# Crystals that contain lutetium compared by band gaps

The table lists the band gaps of 10 crystals that contain lutetium, calculated with PBEsol in ABINIT. The calculations do not produce the mean atomic mass. It follows from the formula. The band gaps here come from PBEsol, which usually gives smaller values than measurements do.

```
crystal                band gap (eV)  mean atomic mass (u)
LuPtBi (half-Heusler)          0.000                193.01
LuY (CsCl type)                0.000                131.94
Lu2Y (R-3m)                    0.000                146.28
LuAl2 (cubic Laves)            0.000                 76.31
LuGa2BiO6 (P-3m1)              1.630                 61.94
LuScAl2O6 (Fm-3m)              1.792                 36.99
LuAl2BiO6 (P4/mmm)             2.370                 53.39
LuVO4 (I4_1/a)                 2.569                 48.32
CsLuHf2O6 (Pmm2)               4.010                 76.09
LuAlO3 (R-3c)                  5.143                 49.99
```

The mean band gap is 2.919 eV among the 6 crystals that contain oxygen, compared with 0.000 eV among the others. When we move to crystals whose band gap is larger, the mean atomic mass mostly becomes lower. CsLuHf2O6 runs against this tendency: its band gap is larger than that of LuScAl2O6 (4.010 eV against 1.792 eV), yet its mean atomic mass is higher (76.09 u against 36.99 u).